**Calculated formation energy, volume per atom and minimum direct gap of crystals of space group Cm**

The table lists the formation energy, volume per atom and minimum direct gap of 7 crystals of space group Cm. All values were calculated with optB88-vdW in CP2K 2026.2. Such results say nothing about whether each crystal can actually be made. Some of the crystals have so far been described only on paper.

```
crystal     formation energy (eV/atom)  volume per atom (Å³)  minimum direct gap (eV)
Sc2Ge2Te5                       −0.731                 30.00                    1.182
Sc2GaB3N6                       −0.999                 10.30                    1.172
ZrHfSe2S2                       −1.612                 24.21                    0.643
GeSn2Se3S3                      −0.290                 24.32                    0.584
ZrSn2Se3S3                      −0.731                 25.61                    0.527
HfSiGeN4                        −0.867                 11.09                    0.319
Ge2Bi2Te5                       −0.126                 34.75                    0.311
```

In most cases, a higher formation energy goes with a larger volume per atom. The trend does not hold for GeSn2Se3S3 relative to Sc2Ge2Te5. The formation energy is higher for GeSn2Se3S3 (−0.290 eV/atom) than for Sc2Ge2Te5 (−0.731 eV/atom). The volume per atom of GeSn2Se3S3 (24.32 Å³) is nonetheless smaller than that of Sc2Ge2Te5 (30.00 Å³).